The following table holds calculated values. It gives the maximum zone-centre phonon frequency without LO shift, lattice parameter a and formation energy for 6 crystals of space group P-6m2 that contain iodine. The calculations used PBE in VASP 6.6.1.

| crystal | max. phonon at Γ, no LO shift (cm⁻¹) | a (Å) | formation energy (eV/atom) |
|---|---|---|---|
| Cs3IBr2 | 90 | 5.17 | −1.774 |
| Sr2TlAsI2 | 161 | 4.56 | −1.166 |
| Tl3I2Br | 88 | 4.80 | −0.813 |
| In3I2Br | 96 | 4.76 | −0.611 |
| Ag3I2Br | 105 | 4.30 | −0.272 |
| Ni2PI | 299 | 3.55 | −0.041 |

No crystal in the table has a maximum zone-centre phonon frequency without LO shift above that of Ni2PI, which is 299 cm⁻¹. None has a maximum zone-centre phonon frequency without LO shift below that of Tl3I2Br, which is 88 cm⁻¹. Where the maximum zone-centre phonon frequency without LO shift is higher, the lattice parameter a is usually smaller. Compare Cs3IBr2 with Tl3I2Br. The maximum zone-centre phonon frequency without LO shift is higher for Cs3IBr2 (90 cm⁻¹ against 88 cm⁻¹). The lattice parameter a is larger for Cs3IBr2 (5.17 Å against 4.80 Å). This runs against the tendency.